The values below are calculated, not measured. They give the band gaps of 10 crystals that contain chlorine, from GLLB-SC runs in GPAW. Before these calculations, all structures had been relaxed with r2SCAN+D3(BJ). Unlike the other columns, the mean atomic mass follows directly from the formula.

```
crystal            mean atomic mass (u)  band gap (eV)
H7C14N2Cl (P-1)                      10          0.197
SnCl4 (P-43m)                        52          5.392
C4S3Cl4 (P-1)                        26          3.301
CaMg2Cl6 (C2/m)                      33          8.835
NbCl3O (P-42_1m)                     43          4.812
BiSCl (Pnma)                         92          3.185
Zn3CdCl8 (R-3m)                      49          6.510
Bi2S2ICl (Pmn2_1)                   107          3.253
ZrHfCl8 (P-1)                        55          6.007
Te3Cl2 (P2_1/c)                      91          2.161
```

The band gap is largest for CaMg2Cl6 (8.835 eV) and smallest for H7C14N2Cl (0.197 eV). We see no clear link between the mean atomic mass and the band gap in these data.